**Formation energy and band gap for a set of crystals of three elements**

Using VASP 6.6.1 with r2SCAN, we calculated the formation energy and band gap of 16 crystals of three elements. Here are the numbers.

| crystal | formation energy (eV/atom) | band gap (eV) |
|---|---|---|
| TaWMo4 (Cmmm) | -0.046 | 0.00 |
| ScIn2N3 (P-3m1) | -0.693 | 1.62 |
| Y3CCl5 (P-62m) | -1.429 | 1.33 |
| WSiGe (I4mm) | -0.060 | 0.00 |
| ZrGe3O8 (Cmmm) | -1.731 | 0.53 |
| ZnBe6Ni (R-3m) | -0.084 | 0.00 |
| TiGe2O6 (C2/c) | -2.301 | 3.76 |
| Ni5Pd3B4 (Cm) | -0.175 | 0.00 |
| NaAlF4 (Cmcm) | -3.643 | 7.76 |
| Ge3Sn2Pb7 (P3m1) | 0.222 | 0.00 |
| ZrNi6Si6 (P6/mmm) | -0.550 | 0.00 |
| TaNb2P3 (Fdd2) | -1.076 | 0.00 |
| Si4Ge5Sn (Cm) | 0.043 | 0.51 |
| ScBiO4 (I-4) | -1.759 | 2.72 |
| Ca4SiGe7 (R3m) | -0.538 | 0.00 |
| MnPbO2 (Cmcm) | -1.419 | 0.00 |

There is a tendency for a higher formation energy to come with a smaller band gap, with some exceptions. The trend does not hold for Si4Ge5Sn and ZrNi6Si6. The formation energy is 0.043 eV/atom for Si4Ge5Sn and -0.550 eV/atom for ZrNi6Si6, while the band gap is 0.51 eV for Si4Ge5Sn, which is larger than the 0.00 eV of ZrNi6Si6.